**Table of surface energy and mean nearest-neighbour distance for films with (0001) faces**

The table lists the surface energy and mean nearest-neighbour distance of 17 films with (0001) faces. All values were calculated with PET-OMAD-S in UPET.

| crystal | crystal structure | film | surface energy (J/m²) | mean nearest-neighbour distance (Å) |
|---|---|---|---|---|
| NaMo3Se3(0001) | P6_3/m | 9.0 Å | 1.02 | 2.63 |
| WSn2(0001) | P6_222 | 7.5 Å | 0.93 | 2.81 |
| HfPd3(0001) | P6_3/mmc | 11.6 Å | 1.69 | 2.71 |
| TaSi2(0001) | P6_222 | 6.6 Å | 2.28 | 2.56 |
| NbGe2(0001) | P6_222 | 11.3 Å | 1.67 | 2.63 |
| Pd(0001) | hcp | 13.7 Å | 1.46 | 2.72 |
| TiC(0001) | P6_3/mmc | 8.6 Å | 1.93 | 2.06 |
| Sb(0001) | R-3m | 14.7 Å | 0.28 | 2.91 |
| B(0001) | R-3m | 4.2 Å | 3.44 | 1.71 |
| InMo3Te3(0001) | P6_3/m | 6.8 Å | 0.90 | 2.76 |
| Fe(0001) | hcp | 3.8 Å | 2.67 | 2.28 |
| Li3Al2(0001) | R-3m | 14.0 Å | 1.85 | 2.67 |
| Li5Sn2(0001) | R-3m | 19.8 Å | 0.78 | 2.77 |
| Rb3Sb(0001) | P6_3/mmc | 16.7 Å | 0.15 | 3.67 |
| TaGe2(0001) | P6_222 | 6.7 Å | 1.77 | 2.66 |
| Rh3Mo(0001) | P6_3/mmc | 8.7 Å | 2.35 | 2.56 |
| ZnAlGa(0001) | R-3m | 13.8 Å | 0.63 | 2.56 |

The mean nearest-neighbour distance ranges from 1.71 Å for B(0001) to 3.67 Å for Rb3Sb(0001). The mean nearest-neighbour distance and the surface energy tend to move in opposite directions. A larger mean nearest-neighbour distance usually comes with a lower surface energy. Compare HfPd3(0001) and ZnAlGa(0001). The mean nearest-neighbour distance of HfPd3(0001) is larger: 2.71 Å against 2.56 Å. But its surface energy is higher: 1.69 J/m² against 0.63 J/m².